This section reports the density of states near the Fermi level and net spin moment per atom of 7 crystals of four elements. The values were computed at the LDA (VWN) level using FLEUR MaX-R8.1. The crystal structures had been relaxed with PBE before these calculations. The column of mean atomic masses is derived from the formula, not from the calculations.

| crystal | DOS within 0.2 eV of the Fermi level (states/eV per atom) | net moment per atom (μB) | mean atomic mass (u) |
|---|---|---|---|
| MnFeNiPt (Pmmm) | 1.254 | 1.7 | 91.1 |
| TiNbCoRu (P4mm) | 1.086 | 0.3 | 75.2 |
| NiSnPF (P4/mmm) | 1.141 | 0.2 | 56.8 |
| CoRuSiGe (P4mm) | 0.678 | 0.1 | 65.2 |
| CoNiSiGe (P4mm) | 0.619 | 0.1 | 54.6 |
| Nb2VCN2 (P-3m1) | 0.620 | 0.0 | 46.1 |
| TiRuPb2O6 (P4/mmm) | 0.409 | 0.0 | 65.9 |

A higher density of states near the Fermi level usually goes together with a larger net spin moment per atom in this table. The tendency does not hold for NiSnPF and TiNbCoRu. Of the two, NiSnPF has the higher density of states near the Fermi level, at 1.141 states/eV per atom compared with 1.086 states/eV per atom. Its net spin moment per atom, however, is smaller: 0.2 μB compared with 0.3 μB.